## Films that contain manganese, surface energy and mean nearest-neighbour distance from calculation

We report calculated surface energy and mean nearest-neighbour distance for 8 films that contain manganese. Calculations used PET-OMat-S in UPET 0.3.1.

| crystal | crystal structure | film | surface energy (J/m²) | mean nearest-neighbour distance (Å) |
|---|---|---|---|---|
| MnB(001) | Pnma | 4.1 Å | 3.1 | 1.901 |
| Mn3Ir(10-10) | P6_3/mmc | 8.8 Å | 2.7 | 2.427 |
| V2MnFe(110) | P4/mmm | 4.0 Å | 2.7 | 2.370 |
| MnFe3(110) | P4/mmm | 7.8 Å | 2.5 | 2.426 |
| MnAlFe2(110) | Heusler | 6.0 Å | 2.4 | 2.453 |
| Mn2PtIr(001) | C2/m | 4.3 Å | 1.7 | 2.586 |
| MnCoGe(11-20) | P6_3/mmc | 8.0 Å | 1.6 | 2.421 |
| Mn3Cd2Te5(11-20) | R3m | 9.0 Å | 0.2 | 2.727 |

Among the listed crystals, mean nearest-neighbour distance is largest for Mn3Cd2Te5(11-20) (2.727 Å) and smallest for MnB(001) (1.901 Å). Crystals with a larger mean nearest-neighbour distance tend to have a lower surface energy. Mn3Ir(10-10) deviates from this trend: its mean nearest-neighbour distance (2.427 Å) exceeds that of MnCoGe(11-20) (2.421 Å), yet its surface energy (2.7 J/m²) is higher than that of MnCoGe(11-20) (1.6 J/m²).